# Crystals of four elements: effective electron mass and effective hole mass

The table below lists effective electron mass and effective hole mass for 7 crystals of four elements, calculated with vdW-DF2 in SIESTA 5.4.2. All calculations use structures relaxed previously with PBE+D3(BJ).

| crystal | structure | electron mass (mₑ) | hole mass (mₑ) |
|---|---|---|---|
| CdHgBr2Cl2 | P2_1/m | 0.3 | 1.179 |
| AgAsH4O4 | P2/m | 0.7 | 1.445 |
| WMoTeS3 | Pmn2_1 | 0.6 | 0.866 |
| AlGa2In9Se12 | P31m | 0.1 | 0.128 |
| AgSbH4O4 | P2/m | 0.6 | 1.572 |
| Al2GaIn9Se12 | P31m | 0.1 | 0.161 |
| GaInSeS | Cm | 0.1 | 0.206 |

The largest effective hole mass in the table belongs to AgSbH4O4 (1.572 mₑ), the smallest to AlGa2In9Se12 (0.128 mₑ). Sorting by effective electron mass roughly sorts by effective hole mass as well, with a larger effective electron mass usually meaning a larger effective hole mass. Compare AgAsH4O4 with AgSbH4O4: effective electron mass 0.7 mₑ against 0.6 mₑ, so AgAsH4O4 has the larger effective electron mass. Its effective hole mass, 1.445 mₑ, is still smaller than the 1.572 mₑ of AgSbH4O4.

These results don't establish that all the crystals can be made. A few exist only on paper.